Crystals that contain copper: effective hole mass, mean nearest-neighbour distance and band gap

Calculated effective hole mass, mean nearest-neighbour distance and band gap for 13 crystals that contain copper. Method HSE06, program unnamed.

```
crystal,hole mass (mₑ),mean nearest-neighbour distance (Å),band gap (eV)
Cu2HgGeTe4 (I-42m),0.115,2.6240,0.4
ZnCu2GeTeSe3 (P1),0.265,2.4400,1.1
CdCuAgGeTe4 (I-4),0.172,2.6521,0.6
Cu2HgSiSe4 (I-42m),0.320,2.3813,1.0
InCuSeS (Pm),0.310,2.3988,0.9
AlCu2BSe4 (I-4),0.488,2.2076,2.6
TlCu2BSe4 (I-4),0.228,2.2479,1.0
Al2CuAgTe4 (I-42m),0.295,2.6332,1.5
GaCuO2 (R-3m),2.504,1.8884,2.4
YCuSO (P4/nmm),0.767,2.3126,2.7
ZnCu2GeSe4 (I-4),0.276,2.4119,1.2
GaCu2BSe4 (I-4),0.450,2.2102,2.1
Y4Cu4SeS3O4 (I4mm),0.711,2.3183,2.6
```

In most rows a larger effective hole mass goes with a larger band gap. InCuSeS vs ZnCu2GeTeSe3: the effective hole mass of InCuSeS is larger (0.310 mₑ vs 0.265 mₑ), its band gap smaller (0.9 eV vs 1.1 eV). Contrary to the trend.

Averaged over the 3 crystals that contain oxygen, the effective hole mass is 1.327 mₑ. Over the rest it is 0.292 mₑ. GaCuO2 has the largest effective hole mass in the table, 2.504 mₑ. Cu2HgGeTe4 has the smallest, 0.115 mₑ.